**Mean nearest-neighbour distance, effective electron mass and formation energy for a set of crystals of space group R-3m**

This table gives calculated values of the mean nearest-neighbour distance, effective electron mass and formation energy for 10 crystals of space group R-3m. The calculations used PBE as implemented in SIESTA.

| crystal | mean nearest-neighbour distance (Å) | electron mass (mₑ) | formation energy (eV/atom) |
|---|---|---|---|
| ScZn2Al3O8 | 1.961 | 0.33 | -2.6752 |
| Mn2SO | 2.337 | 0.33 | -1.0151 |
| Mg6As3P | 2.657 | 0.08 | -0.4423 |
| Sc2AlInN4 | 2.215 | 0.52 | -1.2966 |
| CsYF4 | 2.373 | 0.48 | -3.8001 |
| Li4AsF | 2.192 | 0.31 | -1.3050 |
| Mg3P2O8 | 1.669 | 0.40 | -2.3543 |
| Zr3Hf2O10 | 2.208 | 1.05 | -3.4575 |
| SrCdF4 | 2.412 | 0.54 | -3.1657 |
| Ba3Ta2O8 | 2.047 | 0.43 | -3.0859 |

There is a tendency for the effective electron mass to be smaller where the formation energy is higher. Sc2AlInN4 and ScZn2Al3O8 go against this tendency. The formation energy of Sc2AlInN4 is higher (-1.2966 eV/atom against -2.6752 eV/atom), while its effective electron mass is larger: 0.52 mₑ against 0.33 mₑ. Of the crystals in the table, Zr3Hf2O10 has the largest effective electron mass at 1.05 mₑ, and Mg6As3P has the smallest, at 0.08 mₑ.